For 11 sheets that contain selenium, the energy above the bulk and mean nearest-neighbour distance were computed at the PET-OMat-S+D3(BJ) level with UPET. The table gives the results.

```
crystal              form  energy above the bulk (J/m²)  mean nearest-neighbour distance (Å)
InSb3Te4Se2      2 layers                          0.44                                2.916
GaTlTeSe         2 layers                          0.32                                2.683
Sn3SeS5      single layer                          0.31                                2.594
Hf2SnSe3S3       2 layers                          0.40                                2.593
WMoSe4           3 layers                          0.58                                2.531
MoSe2        single layer                          0.54                                2.529
Mo3TeSe4S    single layer                          0.55                                2.507
WMoSe3S          4 layers                          0.57                                2.468
W2MoSe3S3    single layer                          0.51                                2.446
W3MoSeS7     single layer                          0.52                                2.416
Ga2SeS           3 layers                          0.31                                2.412
```

Across the table, the energy above the bulk and the mean nearest-neighbour distance vary without a clear connection. InSb3Te4Se2 reaches the largest mean nearest-neighbour distance in the table (2.916 Å), while Ga2SeS has the smallest (2.412 Å).